The volume per atom and minimum optical phonon frequency of crystals of three elements

Below are the volume per atom and minimum optical phonon frequency of 20 crystals of three elements. All values come from calculations with r2SCAN+rVV10 in the unnamed plane-wave code.

| crystal | volume per atom (Å³) | min. optical phonon at Γ (cm⁻¹) |
|---|---|---|
| GeBi2Te4 (R-3m) | 32.502 | 29.7 |
| AlPbTe3 (P-31m) | 31.528 | -38.2 |
| Lu2Pb2O7 (C2/m) | 16.382 | -137.7 |
| HgGeS (P3m1) | 25.002 | 22.3 |
| TiSnS4 (P-3m1) | 21.281 | 29.1 |
| YNiBi (half-Heusler) | 22.063 | 151.7 |
| PdSeS (P2_1/c) | 20.546 | 24.7 |
| ReTeS (R3m) | 20.986 | 113.6 |
| ZnPb3O4 (P4/mmm) | 17.024 | -324.3 |
| YGaP2 (P3m1) | 25.455 | 43.2 |
| HfSnS4 (P2/m) | 22.918 | 47.9 |
| CsCaCl3 (cubic perovskite) | 30.906 | 54.7 |
| In2PN (Pmc2_1) | 19.969 | 60.4 |
| ZnWO4 (I4_1/a) | 10.883 | -77.7 |
| Y2Al8Co (P4/mmm) | 17.711 | 115.7 |
| SiGeS4 (P-4m2) | 21.520 | 44.5 |
| SrTiO3 (cubic perovskite) | 11.836 | -41.2 |
| NbW3Se8 (P-6m2) | 21.025 | 14.7 |
| MgZnO2 (P3m1) | 11.720 | 133.3 |
| GeSnSe2 (Pmc2_1) | 25.415 | 34.3 |

No crystal in the table has a minimum optical phonon frequency above that of YNiBi, which is 151.7 cm⁻¹, and none has one below that of ZnPb3O4, which is -324.3 cm⁻¹. Sorting the crystals by minimum optical phonon frequency leaves the volume per atom without any clear order, so the two appear unrelated in this set. If we take only the 3 crystals that contain lead, the mean minimum optical phonon frequency is -166.7 cm⁻¹. The crystals outside this group give a mean of 47.1 cm⁻¹. In the table of phonon frequencies, a negative value marks an imaginary frequency. Such a frequency shows that the structure is not stable in this form.